Table of minimum direct gap, effective electron mass and volume per atom for crystals of three elements

Below are the minimum direct gap, effective electron mass and volume per atom for 6 crystals of three elements. All values come from PW91 calculations that I ran in SIESTA.

| crystal | structure | minimum direct gap (eV) | electron mass (mₑ) | volume per atom (Å³) |
|---|---|---|---|---|
| Cs5RbBr6 | P2/m | 4.403 | 0.331 | 40.29 |
| HfGeO4 | P-6m2 | 4.237 | 0.949 | 26.04 |
| Mg3CdS4 | Amm2 | 2.492 | 0.245 | 25.37 |
| Na3BrCl2 | P-6m2 | 3.991 | 0.384 | 24.52 |
| LaClO | P4/nmm | 4.073 | 0.919 | 19.94 |
| VGaO4 | Cmmm | 0.407 | 0.704 | 10.28 |

No crystal in the table exceeds Cs5RbBr6 in volume per atom (40.29 Å³), and none falls below VGaO4 (10.28 Å³). Volume per atom and minimum direct gap broadly move together. Most crystals with a larger volume per atom also have a larger minimum direct gap. An example against the trend: Mg3CdS4 has a larger volume per atom than LaClO, 25.37 Å³ compared with 19.94 Å³, and still a smaller minimum direct gap, 2.492 eV compared with 4.073 eV. Taking only the 3 crystals that contain oxygen, I get a mean volume per atom of 18.75 Å³, compared with 30.06 Å³ for all other entries.